For 12 point defects in crystals that contain carbon, the change in volume per atom and distance to the site's neighbours listed here come from calculations with PBE, carried out in VASP.

```
crystal     crystal structure                                              defect  change in volume (%)  mean distance to neighbours (Å)
SiC                    P6_3mc                                             4.17% P                 -0.51                             1.83
In2CS                     R3m                          Ge-doped, cell of 28 atoms                 -0.66                             1.93
SnGeSiC                  P3m1                                               25% B                  1.10                             1.98
HfSiC2                 P6_3mc                                               25% N                 -2.59                             2.02
TaC                    P6_3mc                          Ga-doped, cell of 32 atoms                 -0.34                             2.07
Nb3VC2                   P3m1                                             12.5% N                 -0.34                             2.18
Ti2Ta2NbC5                R3m                                              25% Hf                  1.13                             2.28
NbC                 rock salt                                             12.5% N                 -0.23                             2.31
ZrHf2C2N                 P3m1  12.5% Sn, +2.4% biaxial strain in the (0001) plane                  0.13                             2.39
TaWCN                    Pmm2                                              25% Bi                  5.21                             2.42
TaNb6C7                  R-3m                                            16.7% Bi                  6.66                             2.56
Zr4MoC5                  R-3m                                            6.67% Se                  4.59                             2.62
```

In most cases, the crystals with the larger change in volume per atom are also the ones with the larger distance to the site's neighbours. The comparison between SnGeSiC with 25% B and Nb3VC2 with 12.5% N breaks the pattern. The change in volume per atom is 1.10 % for SnGeSiC with 25% B and -0.34 % for Nb3VC2 with 12.5% N, but the distance to the site's neighbours of SnGeSiC with 25% B, 1.98 Å, is smaller than the 2.18 Å found for Nb3VC2 with 12.5% N. A mean change in volume per atom of 3.17 % for the 4 crystals that contain tantalum stands against 0.19 % for all the others. The change in volume per atom spans a range from -2.59 % for HfSiC2 with 25% N up to 6.66 % for TaNb6C7 with 16.7% Bi.